For 7 crystals of space group P4/mmm, the table gives the entropy at 298 K, Young's modulus and volume per atom as calculated with PBE in Quantum ESPRESSO.

```
crystal	entropy at 298 K (J/(K·mol of atoms))	Young's modulus (GPa)	volume per atom (Å³)
Na2BrCl	41.56	31.26	25.480
CaMgS2	29.85	105.23	20.803
MgZnO2	19.71	222.31	9.905
CaPbS2	37.63	81.07	25.305
Na2HF	23.43	57.21	13.552
Sr2TeSe	45.27	57.04	34.717
Sr2SeS	38.57	72.51	29.515
```

Among these crystals, MgZnO2 has the highest Young's modulus, at 222.31 GPa, and Na2BrCl the lowest Young's modulus, at 31.26 GPa. The crystals with a higher Young's modulus mostly have a lower entropy at 298 K. One exception is CaPbS2, whose Young's modulus (81.07 GPa) is higher than that of Na2HF (57.21 GPa) while its entropy at 298 K (37.63 J/(K·mol of atoms)) is higher than that of Na2HF (23.43 J/(K·mol of atoms)). Nearly equal Young's modulus does not imply similar entropy at 298 K: Na2HF and Sr2TeSe have 57.21 GPa and 57.04 GPa, but 23.43 J/(K·mol of atoms) and 45.27 J/(K·mol of atoms).